## Computed maximum zone-centre phonon frequency without LO shift, minimum optical phonon frequency and mean nearest-neighbour distance across crystals that contain indium

Set: 7 crystals that contain indium. Quantities: maximum zone-centre phonon frequency without LO shift, minimum optical phonon frequency and mean nearest-neighbour distance. Source: PBE calculations in VASP.

```
crystal    structure  max. phonon at Γ, no LO shift (cm⁻¹)  min. optical phonon at Γ (cm⁻¹)  mean nearest-neighbour distance (Å)
ScAlIn2O4      P-3m1                                 603.6                            38.89                                2.105
ScInN2        P4/mmm                                 491.7                           145.15                                2.301
InCuSe2        I-42d                                 197.1                            59.13                                2.500
In2Te3          Imm2                                 174.1                            20.66                                2.809
LuInCu2      Heusler                                 152.6                           108.36                                2.846
In3BrCl2       P-6m2                                 151.7                            18.79                                3.249
KInBr2         P-3m1                                 121.7                            18.74                                3.359
```

Of all entries, KInBr2 shows the largest mean nearest-neighbour distance, 3.359 Å. At the other end is ScAlIn2O4, with 2.105 Å. Ranking by mean nearest-neighbour distance gives the ranking by maximum zone-centre phonon frequency without LO shift in reverse.